# Crystals with the cubic Laves structure: computed lattice parameter a and maximum atomic spin moment

The table lists the lattice parameter a and maximum atomic spin moment of 9 crystals with the cubic Laves structure, which we calculate with PBEsol in VASP 6.6.1.

\begin{tabular}{lrr}
\hline
crystal & a (Å) & max. spin moment of an atom (μB) \\
\hline
TmAl2 & 7.78 & 1.3 \\
GdZn2 & 7.63 & 6.9 \\
TiTa2 & 7.62 & 0.4 \\
GdPt2 & 7.61 & 6.8 \\
GdRu2 & 7.47 & 6.8 \\
GdRh2 & 7.46 & 6.8 \\
GdNi2 & 7.08 & 6.8 \\
AlFe2 & 6.58 & 1.6 \\
AlCo2 & 6.55 & 1.2 \\
\hline
\end{tabular}

The lattice parameter a does not follow the maximum atomic spin moment in any clear way across these crystals. The largest value of the maximum atomic spin moment belongs to GdZn2 (6.9 μB) and the smallest to TiTa2 (0.4 μB). For the 5 crystals that contain gadolinium, the mean maximum atomic spin moment is 6.8 μB, compared with 1.1 μB for the rest.